Table of mean nearest-neighbour distance, density of states at the Fermi level and work function for films that contain niobium

This table contains calculated values of mean nearest-neighbour distance, density of states at the Fermi level and work function for 6 films that contain niobium. The calculations used r2SCAN and were carried out in the unnamed plane-wave code.

```json
[
  {"crystal": "NbSiC2(11-20)", "crystal structure": "–", "film": "8 Å, Nb at the surface", "mean nearest-neighbour distance (Å)": 1.9004, "DOS at the Fermi level (states/eV per atom)": 0.27, "work function (eV)": 3.990},
  {"crystal": "Ti2Nb3Si5C10(11-20)", "crystal structure": "–", "film": "8 Å, Ti at the surface", "mean nearest-neighbour distance (Å)": 1.8966, "DOS at the Fermi level (states/eV per atom)": 0.41, "work function (eV)": 3.808},
  {"crystal": "Ta2Nb3Si5C10(11-20)", "crystal structure": "–", "film": "8 Å, Ta at the surface", "mean nearest-neighbour distance (Å)": 1.8988, "DOS at the Fermi level (states/eV per atom)": 0.25, "work function (eV)": 4.142},
  {"crystal": "ScNbC2(11-20)", "crystal structure": "R-3m", "film": "4.8 Å", "mean nearest-neighbour distance (Å)": 2.1726, "DOS at the Fermi level (states/eV per atom)": 0.49, "work function (eV)": 3.813},
  {"crystal": "Nb2VWO8(010)", "crystal structure": "Cmm2", "film": "3.4 Å", "mean nearest-neighbour distance (Å)": 1.9381, "DOS at the Fermi level (states/eV per atom)": 0.20, "work function (eV)": 4.802},
  {"crystal": "Nb3W2Si5C10(11-20)", "crystal structure": "–", "film": "8 Å, W at the surface", "mean nearest-neighbour distance (Å)": 1.8957, "DOS at the Fermi level (states/eV per atom)": 0.38, "work function (eV)": 4.574}
]
```

A higher density of states at the Fermi level is mostly accompanied by a smaller work function. Compare ScNbC2(11-20) (density of states at the Fermi level 0.49 states/eV per atom, work function 3.813 eV) with Ti2Nb3Si5C10(11-20) (density of states at the Fermi level 0.41 states/eV per atom, work function 3.808 eV). Here the crystal with the higher density of states at the Fermi level has the larger work function. The largest value of density of states at the Fermi level is found for ScNbC2(11-20), the smallest for Nb2VWO8(010). The two values are 0.49 states/eV per atom and 0.20 states/eV per atom.